Crystals of space group R3: calculated Debye temperature and elastic constant C13

We calculated the Debye temperature and elastic constant C13 of 12 crystals of space group R3 with SevenNet-l3i5 in SevenNet. The results are collected in the table below.

| crystal | elastic Debye temperature (K) | C13 (GPa) |
|---|---|---|
| ScAl3O6 | 838.72 | 112 |
| ScAlO3 | 734.98 | 65 |
| ScAlGaInO6 | 587.49 | 114 |
| LaScTiAlO6 | 525.93 | 98 |
| Al2Ga5BiO12 | 505.81 | 93 |
| Lu2ScAlO6 | 471.44 | 106 |
| Co3PdSi4 | 399.31 | 180 |
| ScAlGaInS6 | 342.35 | 55 |
| Ru4SiGe3 | 312.79 | 90 |
| ScAlGaInSe6 | 215.63 | 41 |
| Al2Hg3S6 | 193.40 | 24 |
| Hg6Se5S | 135.38 | 31 |

The table shows a tendency for the Debye temperature to increase with the elastic constant C13. Some crystals do not fit this tendency. Co3PdSi4 and ScAlO3 do not follow this tendency. Co3PdSi4 has the higher elastic constant C13 (180 GPa against 65 GPa), but its Debye temperature is lower (399.31 K against 734.98 K).

Of all crystals in the table, ScAl3O6 has the highest Debye temperature and Hg6Se5S the lowest. The series ScAlGaInO6 587.49 K, ScAlGaInS6 342.35 K, ScAlGaInSe6 215.63 K differs in one element only, which moves down a group of the periodic table. Along the series the Debye temperature decreases at every step. Averaged over the 6 crystals that contain oxygen, the Debye temperature is 610.73 K. Averaged over the rest, it is 266.48 K.